Below we give the formation energy, volume per atom and density for 11 crystals that contain cadmium, as calculated with SevenNet-l3i5 in SevenNet. The mean atomic mass does not come from the calculations but follows directly from the formula.

<table>
<tr><th>crystal</th><th>formation energy (eV/atom)</th><th>volume per atom (Å³)</th><th>mean atomic mass (u)</th><th>density (g/cm³)</th></tr>
<tr><td>CdAl2O4 (Imma)</td><td>-2.25</td><td>10.952</td><td>32.91</td><td>4.990</td></tr>
<tr><td>CdTiO3 (R3c)</td><td>-2.23</td><td>11.772</td><td>41.65</td><td>5.876</td></tr>
<tr><td>HfTiCd2O6 (R3)</td><td>-2.37</td><td>12.342</td><td>54.72</td><td>7.362</td></tr>
<tr><td>In2CdO4 (spinel)</td><td>-1.46</td><td>14.481</td><td>58.01</td><td>6.652</td></tr>
<tr><td>Cd4SeS3 (C2/m)</td><td>-0.50</td><td>21.603</td><td>78.10</td><td>6.003</td></tr>
<tr><td>Cd2SeS (P3m1)</td><td>-0.63</td><td>28.063</td><td>83.96</td><td>4.968</td></tr>
<tr><td>CdHgO2 (P3m1)</td><td>-0.59</td><td>17.821</td><td>86.25</td><td>8.037</td></tr>
<tr><td>MgCdTe2 (Cm)</td><td>-0.67</td><td>35.480</td><td>97.98</td><td>4.586</td></tr>
<tr><td>CdTe (wurtzite)</td><td>-0.47</td><td>36.404</td><td>120.00</td><td>5.474</td></tr>
<tr><td>MgCd2Hg3Te6 (P3m1)</td><td>-0.39</td><td>36.467</td><td>134.71</td><td>6.134</td></tr>
<tr><td>Sr2Cd5Pt5 (P-6m2)</td><td>-0.51</td><td>21.950</td><td>142.72</td><td>10.797</td></tr>
</table>

The volume per atom and the mean atomic mass follow a common trend: where the volume per atom is larger, the mean atomic mass is usually higher too. Compared with Sr2Cd5Pt5, MgCdTe2 has a larger volume per atom (35.480 Å³ against 21.950 Å³), yet a lower mean atomic mass (97.98 u against 142.72 u), contrary to the trend. MgCd2Hg3Te6 has the largest volume per atom in the table (36.467 Å³), and CdAl2O4 has the smallest volume per atom (10.952 Å³).